In this example we consider 16 germanium-doped crystals that contain oxygen. For each of them the distance to the site's neighbours and change in volume per atom were calculated at the PET-OMat-S+D3(BJ) level using UPET 0.3.1, and the results are collected in the following table.

```
crystal    crystal structure                      defect  mean distance to neighbours (Å)  change in volume (%)
ScNbO4                  P2/c  Ge-doped, cell of 48 atoms                            1.953                  −1.2
AsPO4                   Pnma  Ge-doped, cell of 48 atoms                            1.768                   0.1
InBrO                   Pmmn  Ge-doped, cell of 24 atoms                            1.937                  −1.2
LiNbO3                   R-3  Ge-doped, cell of 40 atoms                            1.945                  −0.4
LuAl2BiO6                 R3  Ge-doped, cell of 40 atoms                            2.270                  −0.7
TaNO                  P2_1/c  Ge-doped, cell of 24 atoms                            2.310                   5.9
ScBO3                   R-3c  Ge-doped, cell of 30 atoms                            1.792                   2.8
ZnSi2SnO7                 C2  Ge-doped, cell of 33 atoms                            1.768                   1.4
ZrHfSi2O8                I-4  Ge-doped, cell of 24 atoms                            1.770                   1.7
TiO2                I4_1/amd  Ge-doped, cell of 30 atoms                            2.450                   5.0
SnO2                    Pa-3  Ge-doped, cell of 48 atoms                            1.970                  −1.4
In2O3                    R3m  Ge-doped, cell of 35 atoms                            1.880                  −2.1
LaGaO3                  R-3c  Ge-doped, cell of 30 atoms                            1.928                  −0.4
Mg2SiSnO6                 R3  Ge-doped, cell of 70 atoms                            1.924                   0.9
GaAgO2                Pna2_1  Ge-doped, cell of 32 atoms                            1.784                  −0.2
GaIn3O6                   R3  Ge-doped, cell of 40 atoms                            1.986                  −1.2
```

The change in volume per atom does not follow the distance to the site's neighbours in any clear way here. If we separate the 3 crystals that contain indium from the rest, we find an average change in volume per atom of −1.5 % for this group and 1.0 % for the remaining crystals.